Poisson's ratio and Young's modulus of crystals of space group Cmmm

This table holds calculated Poisson's ratio and Young's modulus for 9 crystals of space group Cmmm. The method was SevenNet-l3i5, and the program SevenNet 0.13.0. Mean atomic masses follow from the formulas alone and are not part of the computed results.

```
crystal     mean atomic mass (u)  Poisson's ratio  Young's modulus (GPa)
Al2Mo                         50            0.360                 116.57
MgMn2B2                       31            0.227                 203.55
NbMo3                         95            0.425                 109.35
TaNb                         137            0.463                  40.89
AlCu2B2                       35            0.423                  79.55
ZnCd3F8                       46            0.367                  65.08
TaInS2O2                      65            0.329                 103.23
Ba3HfSn2O9                    65            0.238                 229.56
W2MoO9                        51            0.241                 243.38
```

In general, the Young's modulus is lower where the Poisson's ratio is higher. One departure from this concerns NbMo3 and ZnCd3F8. Although the Poisson's ratio of NbMo3 is higher, at 0.425 against 0.367, its Young's modulus is higher, at 109.35 GPa against 65.08 GPa.

Another exception is found for W2MoO9 and MgMn2B2. Although W2MoO9 has the higher Poisson's ratio (0.241, against 0.227 for MgMn2B2), its Young's modulus of 243.38 GPa is higher than that of MgMn2B2, which is 203.55 GPa. The mean Young's modulus is 192.06 GPa among the 3 crystals that contain oxygen and 102.50 GPa among the remainder. The highest Young's modulus in the table is that of W2MoO9, at 243.38 GPa, and the lowest is that of TaNb, at 40.89 GPa.